### Band gaps computed for crystals that contain magnesium

I calculated the band gaps of 6 crystals that contain magnesium with rev-vdW-DF2, using VASP, and the values are collected in the table below. I should mention that the geometries were relaxed beforehand with r2SCAN+rVV10. Unlike the other columns, the mean atomic mass needs no calculation. The formula determines it.

```
crystal	structure	band gap (eV)	mean atomic mass (u)
MgS	Cmcm	2.847	28.18
MgGe3Sn2O6	Pmm2	0.838	47.97
MgGe5O6	Pmm2	0.588	40.29
MgGe4SnO6	Pmm2	0.425	44.13
MgGeSn4O6	Pmm2	0.202	55.65
MgSnSe2	P-6m2	0.000	75.24
```

Where the mean atomic mass is higher, the band gap is mostly smaller. An exception I noticed is MgGe3Sn2O6: its mean atomic mass of 47.97 u is above the 40.29 u of MgGe5O6, but its band gap, 0.838 eV, is larger than the 0.588 eV I get for MgGe5O6. The spread in band gap is set by MgS, at 2.847 eV, and MgSnSe2, at 0.000 eV.